VASP calculations at the r2SCAN level supplied the density of states near the Fermi level, degree of spin polarisation near the Fermi level and net spin moment per atom of the 12 crystals that contain ruthenium collected here. Before these calculations, the crystal structures were relaxed with PBEsol. Unlike the other columns, the mean atomic mass comes straight from the formula rather than from the calculations. Some of the crystals in this list exist only on paper, and calculations of this kind do not reveal which of them can be made.

| crystal | structure | DOS within 0.2 eV of the Fermi level (states/eV per atom) | degree of spin polarisation (%) | mean atomic mass (u) | net moment per atom (μB) |
|---|---|---|---|---|---|
| KLaZrRuO6 | F-43m | 0.2 | 100.00 | 46.63 | 0.200 |
| HfRuSn2O6 | Fm-3m | 0.3 | 100.00 | 61.30 | 0.200 |
| HfRuPb2O6 | I4/m | 0.3 | 100.00 | 79.00 | 0.200 |
| LaRu3Pb2 | P6/mmm | 0.8 | 31.53 | 142.75 | 0.242 |
| YRu3Pb2 | P6/mmm | 0.9 | 30.18 | 134.42 | 0.288 |
| Cd6PtRuC2 | P4/mmm | 0.4 | 26.96 | 99.46 | 0.170 |
| Al5Cu2IrRu | Pmm2 | 0.5 | 25.14 | 61.70 | 0.163 |
| Ti3Ru5 | Im-3m | 0.7 | 16.69 | 81.12 | 0.288 |
| CoRu2 | P-3m1 | 0.9 | 11.33 | 87.02 | 0.564 |
| VCo4Ru5 | P4/mmm | 1.1 | 4.53 | 79.20 | 1.195 |
| TaCo2Ru2Mo | Imm2 | 1.0 | 3.65 | 99.48 | 0.628 |
| Mn3In2Ru3C2 | P-4m2 | 0.7 | 0.84 | 72.17 | 0.895 |

Those that contain oxygen, 3 in all, reach a mean degree of spin polarisation near the Fermi level of 100.00 %, while the remaining crystals average 16.76 %. As a rule, though not without exceptions, the net spin moment per atom is smaller where the degree of spin polarisation near the Fermi level is higher. KLaZrRuO6 and Al5Cu2IrRu do not fit the pattern. The degree of spin polarisation near the Fermi level of KLaZrRuO6, 100.00 %, is higher than that of Al5Cu2IrRu, 25.14 %, but its net spin moment per atom is larger: 0.200 μB versus 0.163 μB. HfRuSn2O6 and Cd6PtRuC2 likewise do not follow the rule. The degree of spin polarisation near the Fermi level of HfRuSn2O6 is 100.00 % and thus higher than that of Cd6PtRuC2 at 26.96 %, whereas the net spin moment per atom of HfRuSn2O6, 0.200 μB, is larger than that of Cd6PtRuC2, 0.170 μB.